**Crystals that contain platinum: Young's modulus and transverse speed of sound**

We calculate the Young's modulus and transverse speed of sound of 8 crystals that contain platinum with MACE-MPA-0 in MACE, and the following table reports the results. The mean atomic mass does not come from the calculations. It follows directly from the formula.

| crystal | structure | Young's modulus (GPa) | transverse speed of sound (km/s) | mean atomic mass (u) |
|---|---|---|---|---|
| MnPt3 | Cu3Au type | 242.6 | 2.3 | 160.0 |
| PdPt3SiGe | Pmma | 56.6 | 1.2 | 132.1 |
| Pd3Pt | Cu3Au type | 151.7 | 2.0 | 128.6 |
| MnFePd3Pt3 | P2/m | 209.6 | 2.4 | 126.9 |
| Pt3P2Se2 | I2_13 | 50.1 | 1.5 | 115.0 |
| HfPtSe2S2 | Imm2 | 40.6 | 1.5 | 99.3 |
| FeCo2Pt | Pmm2 | 182.1 | 2.4 | 92.2 |
| FeNi6Pt | Fm-3m | 248.8 | 3.0 | 75.4 |

Crystals with a higher Young's modulus mostly have a higher transverse speed of sound as well. Compare MnPt3 with FeCo2Pt. The Young's modulus of MnPt3 is higher (242.6 GPa against 182.1 GPa), while its transverse speed of sound is lower (2.3 km/s against 2.4 km/s).

For the transverse speed of sound, FeNi6Pt marks the upper end of the table at 3.0 km/s, and PdPt3SiGe marks the lower end at 1.2 km/s. The mean transverse speed of sound is 2.6 km/s among the 3 crystals that contain iron and 1.7 km/s among the others.